Mean nearest-neighbour distance, work function and density of states near the Fermi level for films with (001) faces that contain silicon

The values in the table are not measured but calculated: mean nearest-neighbour distance, work function and density of states near the Fermi level for 12 films with (001) faces that contain silicon, obtained with PBEsol in VASP.

```
crystal        crystal structure                     film  mean nearest-neighbour distance (Å)  work function (eV)  DOS within 0.2 eV of the Fermi level (states/eV per atom)
Co2PtSi6(001)               Immm                   22.8 Å                                2.309               4.967                                                      0.337
TiNiSi2(001)                   –  10 Å, Ti at the surface                                2.351               3.646                                                      0.668
HfNi2Si(001)                Pmma                   12.1 Å                                2.401               4.097                                                      0.749
HfSi2(001)                     –   9 Å, Hf at the surface                                2.521               4.389                                                      0.343
CoNi2Si3(001)                  –   8 Å, Co at the surface                                2.243               4.579                                                      0.439
CoNi2Si6(001)               Immm                   11.3 Å                                2.294               4.908                                                      0.213
Si(001)                 I4_1/amd                   22.4 Å                                2.438               4.437                                                      0.375
TiSi2(001)                  Fddd                   12.7 Å                                2.507               3.715                                                      0.563
ZrSi2(001)                  Cmcm                    5.5 Å                                2.530               4.339                                                      0.481
ZrTiSi4(001)                   –   8 Å, Zr at the surface                                2.549               3.495                                                      0.563
CoPdSi2(001)                P2_1                    9.2 Å                                2.331               4.819                                                      0.565
CoRuSi2(001)                P2_1                    9.2 Å                                2.325               4.590                                                      0.475
```

The mean nearest-neighbour distance ranges from 2.243 Å for CoNi2Si3(001) up to 2.549 Å for ZrTiSi4(001). On the whole, the work function decreases as the mean nearest-neighbour distance increases.

Not every pair follows this. Although HfSi2(001) has a larger mean nearest-neighbour distance than TiNiSi2(001) (2.521 Å against 2.351 Å), its work function is larger (4.389 eV against 3.646 eV). Another exception is found when we compare Co2PtSi6(001) with CoNi2Si3(001). The mean nearest-neighbour distance of Co2PtSi6(001) is larger, 2.309 Å against 2.243 Å, but its work function is larger: 4.967 eV for Co2PtSi6(001) and 4.579 eV for CoNi2Si3(001).